Using LDA in SIESTA, we obtained the band gap, density and lattice parameter a of 9 crystals of space group Fm-3m that contain niobium. The table shows them. The column for mean atomic mass is derived from the formula rather than calculated.

| crystal | band gap (eV) | density (g/cm³) | a (Å) | mean atomic mass (u) |
|---|---|---|---|---|
| Sr2NbInO6 | 3.69 | 5.984 | 8.10 | 47.9 |
| K2TaNbO6 | 1.68 | 6.031 | 7.90 | 44.8 |
| Rb2NbSbO6 | 1.70 | 6.208 | 8.02 | 48.2 |
| Rb2TaNbO6 | 1.62 | 7.040 | 7.99 | 54.1 |
| Nb3Mo | 0.00 | 9.369 | 6.43 | 93.7 |
| Nb3Ag | 0.00 | 9.392 | 6.49 | 96.6 |
| NbAg3 | 0.00 | 10.548 | 6.40 | 104.1 |
| TaNb3 | 0.00 | 11.088 | 6.51 | 114.9 |
| Nb3W | 0.00 | 11.518 | 6.44 | 115.6 |

The lattice parameter a largely follows the band gap. Crystals with a larger band gap mostly show a larger lattice parameter a. An exception is K2TaNbO6. Its band gap of 1.68 eV is larger than the 1.62 eV of Rb2TaNbO6. Its lattice parameter a of 7.90 Å is smaller than the 7.99 Å of Rb2TaNbO6.

Measured band gaps are usually larger than those calculated with LDA. LDA usually gives volumes slightly smaller than measured. Densities are therefore slightly too high.